The table below lists the longitudinal speed of sound and minimum optical phonon frequency of 6 crystals of space group Pa-3 that contain arsenic, calculated with PBEsol in VASP 6.6.1.

| crystal | longitudinal speed of sound (km/s) | min. optical phonon at Γ (cm⁻¹) |
|---|---|---|
| NiAs2 | 5.405 | 103 |
| AlAs | 5.635 | 81 |
| PdAs2 | 5.057 | 91 |
| PtAs2 | 5.112 | 101 |
| GaAs | 4.686 | 62 |
| InAs | 3.836 | 41 |

As a rule, though not in every case, the minimum optical phonon frequency is higher where the longitudinal speed of sound is higher. For AlAs and PtAs2 the pattern is reversed: AlAs has the higher longitudinal speed of sound (5.635 km/s vs 5.112 km/s) but the lower minimum optical phonon frequency (81 cm⁻¹ vs 101 cm⁻¹).